This table gives distance to the site's neighbours and change in volume per atom for 10 point defects in crystals that contain antimony. The values are not measured. They were calculated with PBE, using VASP 6.6.1.

```
crystal      crystal structure                                               defect  mean distance to neighbours (Å)  change in volume (%)
AlGa2InSb4                  Pm                           Sn-doped, cell of 32 atoms                           2.8726                   0.6
Al2SbP                    Ima2                           Ge-doped, cell of 32 atoms                           2.5080                   0.8
LaSb2As3                  Amm2  16.7% Sn, +1.5% biaxial strain in the (10-10) plane                           3.0600                   1.7
Al4InSb5                   R3m                           Ge-doped, cell of 30 atoms                           2.5483                  -1.6
AlGaSbAs                   R3m                            O-doped, cell of 28 atoms                           2.2534                  -3.1
AlGa3InSb5                 R3m                           Si-doped, cell of 30 atoms                           2.5405                  -2.1
AlGa4In2Sb7                R3m                                             14.3% Se                           2.6913                  -0.9
GaSb               zinc blende                                             6.25% Ge                           2.4998                  -1.4
GaInSb2                  P-4m2                           Cd-doped, cell of 32 atoms                           2.8332                   0.8
Cu2Sb                   P4/nmm                                             12.5% Sn                           2.7919                  -0.2
```

The distance to the site's neighbours is largest for LaSb2As3 with 16.7% Sn, at 3.0600 Å, and smallest for O-doped AlGaSbAs, at 2.2534 Å. In general, the distance to the site's neighbours is larger where the change in volume per atom is larger, although there are exceptions. Compare Ge-doped Al2SbP and AlGa4In2Sb7 with 14.3% Se. Ge-doped Al2SbP has the larger change in volume per atom, 0.8 % against -0.9 %. Its distance to the site's neighbours, however, is smaller: 2.5080 Å against 2.6913 Å. The tendency also fails for GaSb with 6.25% Ge and Si-doped AlGa3InSb5. GaSb with 6.25% Ge has the larger change in volume per atom of the two (-1.4 % and -2.1 %), yet the distance to the site's neighbours of GaSb with 6.25% Ge, 2.4998 Å, is smaller than the 2.5405 Å of Si-doped AlGa3InSb5.